I calculated the work function, mean nearest-neighbour distance, surface energy and density of states near the Fermi level of 6 films that contain arsenic with LDA. The program used was GPAW 26.7.0. The results are collected in the table.

<table>
<tr><th>crystal</th><th>crystal structure</th><th>film</th><th>work function (eV)</th><th>mean nearest-neighbour distance (Å)</th><th>surface energy (J/m²)</th><th>DOS within 0.2 eV of the Fermi level (states/eV per atom)</th></tr>
<tr><td>Nb2AsP(100)</td><td>Imm2</td><td>5.0 Å</td><td>4.8</td><td>2.454</td><td>2.84</td><td>0.802</td></tr>
<tr><td>NaTiAsCl(11-20)</td><td>R3m</td><td>5.2 Å</td><td>4.0</td><td>2.468</td><td>0.52</td><td>0.578</td></tr>
<tr><td>NbAs2(100)</td><td>C2/m</td><td>16.2 Å</td><td>4.9</td><td>2.587</td><td>1.78</td><td>0.388</td></tr>
<tr><td>NbMoAs2(100)</td><td>Imm2</td><td>10.0 Å</td><td>4.6</td><td>2.511</td><td>2.33</td><td>0.801</td></tr>
<tr><td>ZrHfAs4(100)</td><td>Pmn2_1</td><td>5.5 Å</td><td>4.8</td><td>2.660</td><td>1.58</td><td>0.442</td></tr>
<tr><td>NiAs2(100)</td><td>Pnnm</td><td>11.7 Å</td><td>5.0</td><td>2.273</td><td>1.62</td><td>0.312</td></tr>
</table>

The highest density of states near the Fermi level in the table belongs to Nb2AsP(100) (0.802 states/eV per atom). The lowest density of states near the Fermi level belongs to NiAs2(100) (0.312 states/eV per atom). The columns for density of states near the Fermi level and work function show a trend. The work function mostly decreases as the density of states near the Fermi level increases. Comparing Nb2AsP(100) and NaTiAsCl(11-20) shows an exception. The density of states near the Fermi level is higher for Nb2AsP(100) (0.802 states/eV per atom) than for NaTiAsCl(11-20) (0.578 states/eV per atom). The work function, however, is larger for Nb2AsP(100) (4.8 eV) than for NaTiAsCl(11-20) (4.0 eV). The mean density of states near the Fermi level differs between two groups. It is 0.664 states/eV per atom for the 3 crystals that contain niobium. It is 0.444 states/eV per atom for the others.